## Gap between filled and empty levels, outward shift of the neighbours and maximum atomic spin moment in point defects in crystals that contain chlorine, computed values

The table lists gap between filled and empty levels, outward shift of the neighbours and maximum atomic spin moment for 8 point defects in crystals that contain chlorine, all calculated at the PBEsol level with GPAW 26.7.0.

```json
[
  {"crystal": "Li6MgCl8", "crystal structure": "Fm-3m", "defect": "Cl vacancy (5-fold site), cell of 29 atoms", "gap between filled and empty levels (eV)": 0.48, "mean outward shift of neighbours (Å)": -0.006, "max. spin moment of an atom (μB)": 0.06},
  {"crystal": "FeAsCl", "crystal structure": "Pmn2_1", "defect": "Fe-on-As antisite, cell of 24 atoms", "gap between filled and empty levels (eV)": 0.31, "mean outward shift of neighbours (Å)": -0.046, "max. spin moment of an atom (μB)": 2.59},
  {"crystal": "K2BrCl", "crystal structure": "P4/mmm", "defect": "Br vacancy, cell of 31 atoms", "gap between filled and empty levels (eV)": 0.20, "mean outward shift of neighbours (Å)": -0.006, "max. spin moment of an atom (μB)": 0.01},
  {"crystal": "Na5BrCl4", "crystal structure": "R-3m", "defect": "Cl vacancy (site 1 of 2), cell of 29 atoms", "gap between filled and empty levels (eV)": 0.09, "mean outward shift of neighbours (Å)": -0.001, "max. spin moment of an atom (μB)": 0.01},
  {"crystal": "Cs2HfCl6", "crystal structure": "Fm-3m", "defect": "Cs vacancy, cell of 35 atoms", "gap between filled and empty levels (eV)": 0.00, "mean outward shift of neighbours (Å)": 0.038, "max. spin moment of an atom (μB)": 0.02},
  {"crystal": "K4NaCl5", "crystal structure": "I4/m", "defect": "K vacancy, cell of 29 atoms", "gap between filled and empty levels (eV)": 0.00, "mean outward shift of neighbours (Å)": 0.140, "max. spin moment of an atom (μB)": 0.07},
  {"crystal": "MnBiS2Cl", "crystal structure": "C2/m", "defect": "Bi-on-Mn antisite (next to 4 Cl and 2 S), cell of 30 atoms", "gap between filled and empty levels (eV)": 0.00, "mean outward shift of neighbours (Å)": 0.186, "max. spin moment of an atom (μB)": 4.20},
  {"crystal": "Cs2NaCl3", "crystal structure": "P-3m1", "defect": "Na vacancy, cell of 23 atoms", "gap between filled and empty levels (eV)": 0.00, "mean outward shift of neighbours (Å)": 0.208, "max. spin moment of an atom (μB)": 0.06}
]
```

The outward shift of the neighbours ranges from -0.046 Å for the Fe-on-As antisite in FeAsCl to 0.208 Å for the Na vacancy in Cs2NaCl3. Sorting by outward shift of the neighbours puts the crystals roughly, but not strictly, in order of falling gap between filled and empty levels. Compare the Cl vacancy in Li6MgCl8 with the Fe-on-As antisite in FeAsCl. The outward shift of the neighbours of the Cl vacancy in Li6MgCl8 is -0.006 Å, that of the Fe-on-As antisite in FeAsCl -0.046 Å, and yet the gap between filled and empty levels of the Cl vacancy in Li6MgCl8 (0.48 eV) is larger than that of the Fe-on-As antisite in FeAsCl (0.31 eV).